Point defects in crystals that contain oxygen: gap between filled and empty levels and maximum atomic spin moment

The table holds calculated gap between filled and empty levels and maximum atomic spin moment. It covers 7 point defects in crystals that contain oxygen. The calculations used LDA+U in GPAW 26.7.0. The crystal structures were relaxed beforehand with a different method, r2SCAN.

```
crystal,crystal structure,defect,gap between filled and empty levels (eV),max. spin moment of an atom (μB)
AlFeBi2O6,R3,"Pb-doped, cell of 40 atoms",0.000,4.1
Ni2SiO4,spinel,12.5% C,0.184,1.8
CrGaO3,R3c,"Ga-on-Cr antisite, cell of 40 atoms",3.318,2.9
Li3PO4,Pmn2_1,8.33% Mn,0.000,4.0
MnSe2O6,P2_1/c,25% Sb,0.421,3.0
Zn2Co3O8,P6_3mc,"Mg-doped, cell of 26 atoms",0.627,0.8
Mn3WO6,R-3,"Ta-doped, cell of 40 atoms",0.000,4.4
```

In most cases a larger gap between filled and empty levels goes with a smaller maximum atomic spin moment. This is a tendency, not a law. Not every pair fits. For the Ga-on-Cr antisite in CrGaO3 the gap between filled and empty levels is 3.318 eV and the maximum atomic spin moment is 2.9 μB. For Ni2SiO4 with 12.5% C they are 0.184 eV and 1.8 μB. The maximum atomic spin moment of the Ga-on-Cr antisite in CrGaO3 is larger, although its gap between filled and empty levels is larger. Ta-doped Mn3WO6 has the largest maximum atomic spin moment in the table, 4.4 μB. Mg-doped Zn2Co3O8 has the smallest maximum atomic spin moment, 0.8 μB.